Results for sheets that contain sulfur: ionisation energy, band gap and mean nearest-neighbour distance

For 6 sheets that contain sulfur, the ionisation energy, band gap and mean nearest-neighbour distance were calculated with rev-vdW-DF2 using VASP, and the results are collected in the table below.

| crystal | form | ionisation energy (eV) | band gap (eV) | mean nearest-neighbour distance (Å) |
|---|---|---|---|---|
| SrBiS2F | single layer | 5.4 | 0.880 | 2.56 |
| Ge2Sb2S5 | 2 layers | 5.6 | 0.462 | 2.69 |
| WS2 | parallel, S over S | 5.8 | 1.678 | 2.42 |
| GaS | turned 180°, S over a hollow | 6.1 | 2.027 | 2.35 |
| ZrS2 | 3 layers | 6.5 | 0.986 | 2.57 |
| SnS2 | 4 layers | 6.8 | 1.314 | 2.59 |

The mean nearest-neighbour distance and the band gap broadly move in opposite directions. A crystal with a larger mean nearest-neighbour distance will usually have a smaller band gap, though not always. The trend does not hold everywhere. Compare SnS2 and SrBiS2F, with a mean nearest-neighbour distance of 2.59 Å and 2.56 Å respectively. Although SnS2 has the larger mean nearest-neighbour distance, its band gap of 1.314 eV is larger than the 0.880 eV found for SrBiS2F. GaS has the largest band gap in the table, at 2.027 eV, whereas the smallest band gap belongs to Ge2Sb2S5, at 0.462 eV.